The table below lists the mean nearest-neighbour distance and minimum optical phonon frequency of 15 crystals that contain aluminium. I calculated all values with SevenNet-l3i5 in SevenNet.

```
crystal             mean nearest-neighbour distance (Å)  min. optical phonon at Γ (cm⁻¹)
LaAl2SbO6 (I-42m)                                2.0262                           −178.5
SrAl2SnO6 (P4/mmm)                               2.0246                           −229.4
MnAl4NiIr2 (Cmmm)                                2.5634                             63.5
Y2ScAlO6 (P4/mmm)                                2.0486                           −221.5
Hf5Al2C3 (R-3m)                                  2.4155                             37.7
Al2BSb3 (I-4m2)                                  2.5248                             70.4
EuAl4 (I4/mmm)                                   2.7671                             26.5
Al3Ni2Rh (P-3m1)                                 2.5301                            106.2
MgHfAl2O6 (Imm2)                                 1.9151                           −105.7
Al2GaInP4 (R3m)                                  2.3977                             55.5
AlCu (WC type)                                   2.6013                            168.9
AlGaIn2As4 (P-42m)                               2.5474                             53.2
Hf4AlGeC2 (P-6m2)                                2.4440                             45.2
Al2CuS2O2 (Imma)                                 2.0631                             22.6
LiAlO2 (P6_3/mmc)                                1.8101                           −199.8
```

Among these crystals, the minimum optical phonon frequency of AlCu is highest, at 168.9 cm⁻¹, while that of SrAl2SnO6 is lowest, at −229.4 cm⁻¹. Crystals with a larger mean nearest-neighbour distance mostly have a higher minimum optical phonon frequency as well. I note an exception in EuAl4 and Al2BSb3: EuAl4 has the larger mean nearest-neighbour distance (2.7671 Å, against 2.5248 Å for Al2BSb3), while its minimum optical phonon frequency of 26.5 cm⁻¹ is lower than the 70.4 cm⁻¹ of Al2BSb3. Averaged over the 6 crystals that contain oxygen, the minimum optical phonon frequency is −152.1 cm⁻¹. The remaining crystals average 69.7 cm⁻¹. Although LaAl2SbO6 and Al2CuS2O2 have nearly equal mean nearest-neighbour distances, 2.0262 Å and 2.0631 Å, their minimum optical phonon frequencies of −178.5 cm⁻¹ and 22.6 cm⁻¹ are clearly different.

A negative entry in this phonon table stands for an imaginary frequency, so I conclude that the structure is not stable in this form.